# Calculated formation energy and density of states near the Fermi level of crystals that contain molybdenum

Calculated with HSE06 in the unnamed code, the formation energy and density of states near the Fermi level of 8 crystals that contain molybdenum are summarized in the following table. The column of mean atomic masses follows from the composition alone and required no calculation.

\begin{tabular}{lrrr}
\hline
crystal & formation energy (eV/atom) & DOS within 0.2 eV of the Fermi level (states/eV per atom) & mean atomic mass (u) \\
\hline
TaMo (CsCl type) & -0.21 & 0.58 & 138.45 \\
WMoN2 (P-6m2) & -0.15 & 0.43 & 76.95 \\
WMo (CsCl type) & -0.01 & 0.42 & 139.90 \\
TaMo3CN3 (P3m1) & -0.09 & 0.38 & 65.35 \\
VMoN2 (P-6m2) & -0.80 & 0.39 & 43.73 \\
NbMoN2 (P-6m2) & -0.74 & 0.38 & 54.22 \\
NbMo (CsCl type) & -0.14 & 0.50 & 94.43 \\
TaMoN2 (P-6m2) & -0.71 & 0.38 & 76.23 \\
\hline
\end{tabular}

Similar mean atomic masses do not guarantee similar densities of states near the Fermi level: TaMo and WMo have mean atomic masses of 138.45 u and 139.90 u but densities of states near the Fermi level of 0.58 states/eV per atom and 0.42 states/eV per atom. Crystals with a higher mean atomic mass tend to have a higher density of states near the Fermi level as well. One departure from this trend involves WMo and NbMo: although the mean atomic mass of WMo is higher (139.90 u versus 94.43 u), its density of states near the Fermi level, 0.42 states/eV per atom, is lower than that of NbMo, 0.50 states/eV per atom. Separating the 5 crystals that contain nitrogen from the rest gives mean densities of states near the Fermi level of 0.39 states/eV per atom and 0.50 states/eV per atom, respectively.